### Crystals of space group P6/mmm that contain boron compared by density, mean nearest-neighbour distance and formation energy

None of the values in this table are measured. The density, mean nearest-neighbour distance and formation energy of these 12 crystals of space group P6/mmm that contain boron come from SevenNet-0 calculations carried out in SevenNet 0.13.0.

| crystal | density (g/cm³) | mean nearest-neighbour distance (Å) | formation energy (eV/atom) |
|---|---|---|---|
| AlB2 | 3.146 | 1.955 | -0.072 |
| TiB2 | 4.477 | 1.963 | -1.096 |
| MoB2 | 7.318 | 1.975 | -0.368 |
| MgB2 | 2.646 | 2.018 | -0.155 |
| ScB2 | 3.655 | 2.054 | -0.882 |
| ZrB2 | 6.032 | 2.075 | -0.978 |
| LuB2 | 9.636 | 2.128 | -0.730 |
| CaPt6B2 | 13.506 | 2.260 | -0.541 |
| YPt6B2 | 14.019 | 2.267 | -0.650 |
| SrPt6B2 | 13.659 | 2.269 | -0.507 |
| NaPt3B | 13.528 | 2.290 | -0.449 |
| LaLuRh6B4 | 9.958 | 2.365 | -0.713 |

The highest density in the table belongs to YPt6B2, at 14.019 g/cm³, and the lowest to MgB2, at 2.646 g/cm³. In most cases, going to a crystal with a higher density also brings a larger mean nearest-neighbour distance. The tendency does not hold everywhere. Take YPt6B2 and LaLuRh6B4: YPt6B2 has the higher density, 14.019 g/cm³ against 9.958 g/cm³, but its mean nearest-neighbour distance of 2.267 Å is smaller than the 2.365 Å of LaLuRh6B4. It helps to group the crystals. Those that contain platinum, 4 in all, have a mean density of 13.678 g/cm³, while the others come to 5.859 g/cm³.